## Calculated minimum direct gaps of crystals of three elements

This table gathers calculated values of minimum direct gaps for 9 crystals of three elements. The calculations used BLYP and were run in VASP 6.6.1. Before the calculations, the structures were relaxed using PBEsol. Unlike the other columns, the mean atomic mass follows from the composition.

| crystal | structure | mean atomic mass (u) | minimum direct gap (eV) |
|---|---|---|---|
| KInSe2 | I-42d | 77.97 | 1.409 |
| BiAsO4 | I4_1/a | 57.98 | 3.080 |
| KNbO3 | Amm2 | 36.00 | 2.926 |
| Na5BrCl4 | R-3m | 33.67 | 4.330 |
| Li5BrCl4 | R-3m | 25.64 | 5.428 |
| K5BrCl4 | R-3m | 41.72 | 4.685 |
| BaSrO2 | R-3m | 64.24 | 2.731 |
| BaIF | P4/nmm | 94.41 | 3.984 |
| ZrHfO4 | Pc | 55.62 | 4.259 |

Crystals with a larger minimum direct gap tend to have a lower mean atomic mass. An exception appears for BaIF and KNbO3, where BaIF has the larger minimum direct gap (3.984 eV against 2.926 eV) but a higher mean atomic mass (94.41 u against 36.00 u).